Listed here are 10 crystals that contain lead together with their band gaps. The calculations used LAK as implemented in VASP. Geometries come from a prior relaxation with PBEsol. The mean atomic mass is not a calculated result. It follows from the formula.

| crystal | structure | mean atomic mass (u) | band gap (eV) |
|---|---|---|---|
| Si7Ge4PbC4 | P3m1 | 46.4 | 0.000 |
| SrSn2PbO6 | Fm-3m | 62.8 | 2.661 |
| ZrTi2Pb3O9 | Cm | 63.5 | 2.727 |
| HfTi2Pb3O9 | Cmmm | 69.3 | 2.704 |
| ZrRuPb2O6 | P4/mmm | 70.3 | 0.000 |
| FePb2BiO6 | P4/mmm | 77.5 | 0.000 |
| TaPb2BiO6 | Fm-3m | 90.0 | 0.966 |
| SrSn2PbSe6 | P4/mmm | 100.6 | 0.000 |
| HgPbSeS | P3m1 | 129.7 | 0.801 |
| Pb2TeS | P4/mmm | 143.5 | 0.466 |

Band gap does not follow mean atomic mass in any clear way here. HfTi2Pb3O9 and ZrRuPb2O6 have nearly the same mean atomic mass, 69.3 u and 70.3 u, but clearly different band gaps, 2.704 eV and 0.000 eV. Averaged over the 6 crystals that contain oxygen, the band gap is 1.510 eV. The remaining crystals average 0.317 eV.